### Computed formation energy, mean nearest-neighbour distance and effective hole mass of crystals of two elements

The following table holds the formation energy, mean nearest-neighbour distance and effective hole mass of 6 crystals of two elements. Each value was obtained from a PBEsol calculation in GPAW.

| crystal | structure | formation energy (eV/atom) | mean nearest-neighbour distance (Å) | hole mass (mₑ) |
|---|---|---|---|---|
| CrCl2 | Pnn2 | -0.9476 | 2.339 | 6.52 |
| Si7Ge5 | Pmm2 | 0.0234 | 2.388 | 0.16 |
| NaI | rock salt | -1.4355 | 3.203 | 0.74 |
| ZnP2 | Pna2_1 | -0.2449 | 2.231 | 0.38 |
| Si5Ge | P2_1/m | 0.0129 | 2.360 | 0.20 |
| InF3 | R-3c | -2.4962 | 2.079 | 2.80 |

The formation energy ranges from -2.4962 eV/atom for InF3 to 0.0234 eV/atom for Si7Ge5. As a rule, a higher formation energy goes with a smaller effective hole mass, though the rule need not hold for every pair. One exception is CrCl2. Its formation energy of -0.9476 eV/atom exceeds the -1.4355 eV/atom of NaI, but its effective hole mass (6.52 mₑ) is larger than that of NaI (0.74 mₑ).